For 10 cadmium vacancies in crystals that contain sulfur, outward shift of the neighbours and maximum shift of a host atom were calculated with PBE, using Quantum ESPRESSO. The results are collected below.

```
crystal     crystal structure                                                defect  mean outward shift of neighbours (Å)  max. shift of a host atom (Å)
Cd2SeSO8                   Pm            Cd vacancy (site 2 of 2), cell of 23 atoms                                 0.082                            0.2
Cd2SeS                     Cm            Cd vacancy (site 2 of 6), cell of 23 atoms                                -0.033                            0.1
ZnCd2S3                Cmc2_1            Cd vacancy (site 2 of 2), cell of 23 atoms                                -0.060                            0.1
Cd6Se5S                    Cm            Cd vacancy (site 5 of 6), cell of 23 atoms                                -0.084                            0.1
ZnCd3S4                 P-43m                          Cd vacancy, cell of 31 atoms                                -0.085                            0.1
ZnCdHgS3                 P3m1            Cd vacancy (site 2 of 2), cell of 35 atoms                                -0.105                            0.2
Cd3TeSeS                 P3m1  Cd vacancy (next to 3 Se and 1 Te), cell of 23 atoms                                -0.183                            0.3
CdHgSeS                  P3m1                          Cd vacancy, cell of 35 atoms                                -0.205                            0.2
Cd4Te2SeS                P3m1           Cd vacancy (next to 4 Te), cell of 31 atoms                                -0.287                            0.3
ZnCd4Te3S2                R3m   Cd vacancy (next to 1 S and 3 Te), cell of 29 atoms                                -0.304                            0.4
```

At 0.082 Å, the outward shift of the neighbours of the Cd vacancy in Cd2SeSO8 is the largest in the table. At -0.304 Å, that of the Cd vacancy in ZnCd4Te3S2 is the smallest. Outward shift of the neighbours and maximum shift of a host atom mostly change in opposite directions, with larger outward shifts of the neighbours going along with smaller maximum shifts of a host atom. The Cd vacancy in Cd2SeSO8 and the Cd vacancy in ZnCd3S4 go against this. The Cd vacancy in Cd2SeSO8 has the larger outward shift of the neighbours (0.082 Å against -0.085 Å), yet its maximum shift of a host atom, 0.2 Å, is larger than that of the Cd vacancy in ZnCd3S4, 0.1 Å. Averaged over the 3 crystals that contain tellurium, the outward shift of the neighbours is -0.258 Å. For the remaining crystals it is -0.070 Å.